## Formation energy and band gap for crystals of space group Cc

For 10 crystals of space group Cc, I calculated the formation energy and band gap with PBEsol, using VASP 6.6.1. The values are collected below. Unlike the other columns, the mean atomic mass is taken from the formula rather than from any calculation.

\begin{tabular}{lrrr}
\hline
crystal & mean atomic mass (u) & formation energy (eV/atom) & band gap (eV) \\
\hline
Ag2PbTe3 & 134.3 & -0.011 & 0.0 \\
Ag2GeTe3 & 111.9 & -0.021 & 0.0 \\
Ag2SiTe3 & 104.4 & -0.024 & 0.2 \\
Ag2SnTe3 & 119.5 & -0.077 & 0.0 \\
GaAgAsBr & 83.1 & -0.217 & 0.0 \\
Al3BP4 & 27.0 & -0.387 & 0.9 \\
MgCd3Te4 & 109.0 & -0.484 & 1.1 \\
ZrSnTe2S2 & 88.2 & -0.710 & 0.0 \\
TaNbB2 & 73.9 & -0.862 & 0.0 \\
ZrSi3Ge2N8 & 30.9 & -0.888 & 2.9 \\
\hline
\end{tabular}

On the whole, the formation energy follows the mean atomic mass: where the mean atomic mass is higher, the formation energy is usually higher too. This does not hold for MgCd3Te4 and GaAgAsBr. Although the mean atomic mass of MgCd3Te4 is higher (109.0 u compared with 83.1 u), its formation energy is lower (−0.484 eV/atom compared with −0.217 eV/atom). The highest formation energy in the table belongs to Ag2PbTe3 (−0.011 eV/atom), and the lowest to ZrSi3Ge2N8 (−0.888 eV/atom). Measured band gaps are generally larger than those obtained with PBEsol.